**Calculated transverse speed of sound, elastic constant C44, elastic constant C12 and Poisson's ratio of crystals of space group R-3m that contain sulfur**

The table collects calculated transverse speed of sound, elastic constant C44, elastic constant C12 and Poisson's ratio for 9 crystals of space group R-3m that contain sulfur. The method was PBEsol, and the unnamed program.

```
crystal,transverse speed of sound (km/s),C44 (GPa),C12 (GPa),Poisson's ratio
CsLaS2,2.2,21,24,0.272
CoNiS2,2.6,25,73,0.363
CsCrS2,2.8,36,31,0.248
Pb2SeS,2.0,49,29,0.266
SnPb6S7,2.1,51,31,0.266
Y2Ni3S2,2.7,57,65,0.300
Ir3Sn2S2,2.4,57,102,0.289
Ti2Ni3S2,3.1,68,101,0.322
Ta2CS,2.9,91,108,0.301
```

The highest Poisson's ratio in the table belongs to CoNiS2, at 0.363, and the lowest to CsCrS2, at 0.248. There is a tendency for elastic constant C12 and Poisson's ratio to go together: a higher elastic constant C12 generally comes with a higher Poisson's ratio. The tendency has exceptions. One is CsCrS2, which has a higher elastic constant C12 than CsLaS2 (31 GPa against 24 GPa) but a Poisson's ratio of 0.248, lower than the 0.272 of CsLaS2.